Degree of spin polarisation near the Fermi level and formation energy across crystals of space group C2/m

Here 16 crystals of space group C2/m appear with their degree of spin polarisation near the Fermi level and formation energy, each computed with PBE using VASP.

```
crystal     degree of spin polarisation (%)  formation energy (eV/atom)
Sc2CoRuO6                                94                      −2.088
Cr2AuRuO4                                64                      −1.146
Cr3S4                                    12                      −0.658
ZrHf2CrC4                                50                      −0.599
Mn4AlGaB4                                37                      −0.399
MnFeB8                                   27                      −0.218
MnPd                                     29                      −0.126
Fe4NiPd2Pt                               54                      −0.095
Fe2NiPt                                  61                      −0.080
Fe2Ni3                                   67                      −0.018
Fe7Co                                    28                      −0.012
Fe2Co2Ni                                 64                       0.013
Fe5Ni2                                   49                       0.017
Ni3Pd                                    79                       0.030
CoIr2Ru                                   8                       0.031
Co2Ir                                    27                       0.046
```

The table reveals no clear link between the formation energy and the degree of spin polarisation near the Fermi level. Crystals that contain nickel (6 of them) reach a mean degree of spin polarisation near the Fermi level of 62 %, against 38 % for the rest. CoIr2Ru shows the lowest degree of spin polarisation near the Fermi level, 8 %, and Sc2CoRuO6 the highest, 94 %.